Crystals of space group Pc and their band gap and lattice parameter a

Here we collect the band gap and lattice parameter a of 15 crystals of space group Pc. The values come from calculations with rev-vdW-DF2, run in VASP 6.6.1.

| crystal | band gap (eV) | a (Å) |
|---|---|---|
| SnPbCl2O2 | 2.2 | 6.3471 |
| GaSeBr7 | 2.0 | 6.5399 |
| GePbO2 | 1.6 | 4.9735 |
| GeSeS | 1.2 | 6.2336 |
| SnSeS | 1.0 | 6.3476 |
| GeSnSeS | 0.8 | 7.8908 |
| Ge4Se3S | 0.8 | 5.8300 |
| Sn2Se3S | 0.5 | 6.0465 |
| PdPtSe2S2 | 0.2 | 5.7420 |
| Pd2TeSe3 | 0.0 | 6.3529 |
| As4SeO | 0.0 | 6.2466 |
| Pd2SeS3 | 0.0 | 7.3700 |
| PdPtTeSe3 | 0.0 | 7.4888 |
| Pd2Se3S | 0.0 | 5.8771 |
| As4SeS | 0.0 | 6.3714 |

In this set, the lattice parameter a does not follow the band gap in any clear way.